**Band gaps of crystals that contain boron**

Using CP2K with PBE+D3(BJ), I obtained band gaps for 8 crystals that contain boron. These are listed in the table. All structures used here had first been relaxed with PBE. The column with the mean atomic mass comes from the formulas, not from the calculations.

```json
[
  {"crystal": "In2BSb2P", "structure": "P3m1", "band gap (eV)": 0.000, "mean atomic mass (u)": 85.82},
  {"crystal": "GaB3Sb4", "structure": "Pmm2", "band gap (eV)": 0.000, "mean atomic mass (u)": 73.65},
  {"crystal": "AlB2Sb3P6", "structure": "P31m", "band gap (eV)": 0.000, "mean atomic mass (u)": 49.98},
  {"crystal": "B4Sb2AsP", "structure": "P-42m", "band gap (eV)": 0.821, "mean atomic mass (u)": 49.08},
  {"crystal": "BAs", "structure": "zinc blende", "band gap (eV)": 1.231, "mean atomic mass (u)": 42.87},
  {"crystal": "InBPN", "structure": "P3m1", "band gap (eV)": 0.000, "mean atomic mass (u)": 42.65},
  {"crystal": "GaBPN", "structure": "P3m1", "band gap (eV)": 0.439, "mean atomic mass (u)": 31.38},
  {"crystal": "Mg6Al3BS12", "structure": "Pm", "band gap (eV)": 2.712, "mean atomic mass (u)": 28.29}
]
```

The 5 crystals that contain phosphorus have a mean band gap of 0.252 eV. The others have a mean of 1.314 eV. The band gap and the mean atomic mass tend to move in opposite directions: a larger band gap usually comes with a lower mean atomic mass. B4Sb2AsP and InBPN are an exception. B4Sb2AsP has the larger band gap (0.821 eV against 0.000 eV). Yet its mean atomic mass is higher, at 49.08 u against 42.65 u. I record a further deviation for BAs relative to GaBPN: the band gap of BAs (1.231 eV) is larger than that of GaBPN (0.439 eV), whereas the mean atomic mass of BAs (42.87 u) is higher than that of GaBPN (31.38 u).

Band gaps calculated with PBE+D3(BJ) are usually smaller than measured ones. The results do not establish that all of these crystals can be made. Some of them are only known on paper.